Calculated defect formation energy, density of states near the Fermi level, maximum shift of a host atom and outward shift of the neighbours of point defects in crystals that contain zirconium

For a first look at point defects in crystals that contain zirconium, the table shows the defect formation energy, density of states near the Fermi level, maximum shift of a host atom and outward shift of the neighbours of 8 of them, as calculated with PBEsol in VASP 6.6.1.

| crystal | crystal structure | defect | defect formation energy (eV) | DOS within 0.4 eV of the Fermi level (states/eV per atom) | max. shift of a host atom (Å) | mean outward shift of neighbours (Å) |
|---|---|---|---|---|---|---|
| Zr4C3N | Pm-3m | N-on-C antisite, cell of 32 atoms | -2.18 | 0.2 | 0.01 | 0.0 |
| Zr4Co7Ge6 | Im-3m | Co vacancy (6-fold site), cell of 33 atoms | 2.21 | 0.6 | 0.01 | 0.0 |
| ZrNi2 | cubic Laves | Ni vacancy, cell of 23 atoms | 2.57 | 1.1 | 0.04 | 0.0 |
| ZrTiSeC | R3m | Ti-on-Zr antisite, cell of 28 atoms | 0.37 | 0.4 | 0.08 | 0.0 |
| Zr2TaC3 | P-3m1 | Zr vacancy, cell of 23 atoms | 8.13 | 0.3 | 0.08 | 0.1 |
| ZrNbCN | P4/mmm | Zr vacancy, +3.6% biaxial strain in the (001) plane, cell of 31 atoms | 4.84 | 0.4 | 0.09 | 0.0 |
| ZrCuSiAs | P4/nmm | Zr-on-Si antisite, cell of 32 atoms | 2.92 | 0.4 | 0.10 | 0.1 |
| ZrWC2 | R-3m | C vacancy, cell of 27 atoms | 0.27 | 0.3 | 0.13 | 0.1 |

As a general tendency, the maximum shift of a host atom is larger where the outward shift of the neighbours is larger. Here is one case that does not fit: the outward shift of the neighbours is 0.1 Å for the Zr vacancy in Zr2TaC3 and 0.0 Å for the Zr vacancy in ZrNbCN, while the maximum shift of a host atom is 0.08 Å for the Zr vacancy in Zr2TaC3 and 0.09 Å for the Zr vacancy in ZrNbCN, so the Zr vacancy in Zr2TaC3 has the smaller maximum shift of a host atom of the two. We treat every defect as neutral, with energies given for atoms exchanged with the pure elements.